Distance to the site's neighbours and change in volume per atom of point defects in crystals that contain zinc

Collected below are 8 point defects in crystals that contain zinc and their distance to the site's neighbours and change in volume per atom, each value the result of a PET-OMAD-S calculation in UPET.

```
crystal,crystal structure,defect,mean distance to neighbours (Å),change in volume (%)
ZnCu2SiTe4,I-42m,"S-doped, cell of 32 atoms",2.2919,-2.43
Mg3ZnO4,Pmm2,"8.33% Li, +0.75% biaxial strain in the (010) plane",2.1119,-0.59
Zn3CdO4,P-4m2,"In-doped, cell of 32 atoms",2.0970,0.43
Ta6ZnNi,Pm-3,"Mg-doped, cell of 32 atoms",2.8786,0.73
ZnAl4Pd,I222,"Mg-doped, −1.2% biaxial strain in the (100) plane, cell of 24 atoms",2.7012,1.31
Lu2Zn17,R-3m,"Cd-doped, cell of 38 atoms",2.6627,1.60
ZnGeO3,R-3,"Sb-doped, cell of 40 atoms",2.0088,2.16
ZnSnP2,I-42d,25% In,2.5390,4.02
```

Mg-doped Ta6ZnNi tops the list for distance to the site's neighbours with 2.8786 Å, while Sb-doped ZnGeO3 comes last with 2.0088 Å. In this table, change in volume per atom and distance to the site's neighbours show no clear relation to each other. Among the 3 crystals that contain oxygen, the mean distance to the site's neighbours is 2.0726 Å. For all the others it is 2.6147 Å.